In this example, 8 crystals that contain cobalt are compared. Their formation energy and mean nearest-neighbour distance were calculated with SCAN+rVV10, using VASP.

| crystal | structure | formation energy (eV/atom) | mean nearest-neighbour distance (Å) |
|---|---|---|---|
| CoPb2 | I4/mcm | 0.373 | 2.812 |
| CoSnPb | Ima2 | 0.232 | 2.716 |
| CoSn2 | I4/mcm | 0.039 | 2.699 |
| FeCo2Ni | P2/m | -0.076 | 2.454 |
| CoGe2 | fluorite | -0.169 | 2.406 |
| Al2Co | antifluorite | -0.270 | 2.414 |
| CoSi2 | fluorite | -0.432 | 2.293 |
| TiCoSi | P-62m | -0.780 | 2.389 |

It can be seen that mean nearest-neighbour distance and formation energy mostly rise together: the crystals with a larger mean nearest-neighbour distance usually have a higher formation energy. The trend does not hold everywhere. Compared with CoGe2, Al2Co has a larger mean nearest-neighbour distance (2.414 Å against 2.406 Å), but its formation energy is lower (-0.270 eV/atom against -0.169 eV/atom).